For 15 crystals that contain phosphorus, mean nearest-neighbour distance and formation energy were computed at the r2SCAN level using VASP and are summarized in the table.

```
crystal            mean nearest-neighbour distance (Å)  formation energy (eV/atom)
La2PN (P4/nmm)                                   2.536                       -1.57
Na7Ag2P3 (C2/m)                                  2.583                       -0.27
Re3P (I-42m)                                     2.420                       -0.04
MoP2 (P6_3/mmc)                                  2.431                        0.35
Ca2AsP5 (Cm)                                     2.394                       -0.71
Sc2PCl (Fmmm)                                    2.619                       -1.32
CaMgSnPBr3 (Pmmm)                                2.853                       -1.25
Cs2AuPI6 (P4/mmm)                                3.062                       -0.86
Zr2P2S (P-3m1)                                   2.622                       -1.08
In3SbP2 (Pmm2)                                   2.611                       -0.28
WP (Pnma)                                        2.461                       -0.38
Nb2AsP (Cm)                                      2.558                       -0.95
CuGeP2 (I-42d)                                   2.271                       -0.08
CdSiP2 (P-4m2)                                   2.348                       -0.18
CdP2 (Pa-3)                                      2.267                        0.15
```

A larger mean nearest-neighbour distance is mostly accompanied by a lower formation energy. Compared with La2PN, Cs2AuPI6 has a larger mean nearest-neighbour distance (3.062 Å against 2.536 Å), while its formation energy is higher (-0.86 eV/atom against -1.57 eV/atom).